**Comparing films that contain titanium by density of states near the Fermi level and work function**

None of the numbers below were measured. The density of states near the Fermi level and work function of these 14 films that contain titanium were calculated with PBE in GPAW 26.7.0.

```
crystal,crystal structure,film,DOS within 0.2 eV of the Fermi level (states/eV per atom),work function (eV)
TiCoAuMo(110),P4mm,6.7 Å,1.3,4.487
Ti2ZnPt(110),P4mm,4.6 Å,1.0,4.261
TiZnNiCu(110),P4mm,4.3 Å,1.0,4.222
TiS(11-20),–,"8 Å, S at the surface",0.9,3.685
ZrTiN(100),Pmn2_1,7.9 Å,0.9,3.080
TiAlCoNi(110),P4mm,8.4 Å,0.8,4.334
TiMoSi2(100),–,"8 Å, Ti at the surface",0.7,4.291
Ti2SiGe(110),P2/m,4.5 Å,0.7,4.525
CaTiBePb2(100),P4/nmm,4.5 Å,0.6,3.725
TiGa6W(010),C2/m,9.5 Å,0.6,4.367
ZrHf2TiSi4(100),–,"11 Å, Ti at the surface",0.6,3.989
TiAl2(010),Cmmm,12.2 Å,0.5,4.251
TiTaSi4(010),P2_1/m,7.2 Å,0.4,4.332
TiVO4(100),I-4m2,5.7 Å,0.2,4.808
```

Of all the crystals here, TiCoAuMo(110) has the highest density of states near the Fermi level (1.3 states/eV per atom) and TiVO4(100) the lowest (0.2 states/eV per atom). There is no clear trend linking density of states near the Fermi level and work function among these crystals.